The data set covers 6 crystals of space group P3_221. For each of them the longitudinal speed of sound, elastic constant C33, lattice parameter a and elastic constant C13 were calculated in VASP with PBEsol, and the results are listed in the table.

| crystal | longitudinal speed of sound (km/s) | C33 (GPa) | a (Å) | C13 (GPa) |
|---|---|---|---|---|
| SiS2 | 4.86 | 112.47 | 5.68 | 14.46 |
| AlAsO4 | 4.34 | 83.68 | 5.05 | 16.59 |
| HgTe | 2.38 | 56.31 | 4.52 | 25.81 |
| Se | 3.18 | 103.41 | 4.03 | 28.62 |
| Te | 3.21 | 88.37 | 4.31 | 33.77 |
| AlNO4 | 6.53 | 213.70 | 4.41 | 51.50 |

Looking at the elastic constant C13 and the lattice parameter a side by side, one tends to fall as the other rises: a higher elastic constant C13 mostly comes with a smaller lattice parameter a. An example that runs the other way is AlNO4, whose elastic constant C13 of 51.50 GPa is higher than the 28.62 GPa of Se, while its lattice parameter a, 4.41 Å, is larger than the 4.03 Å found for Se.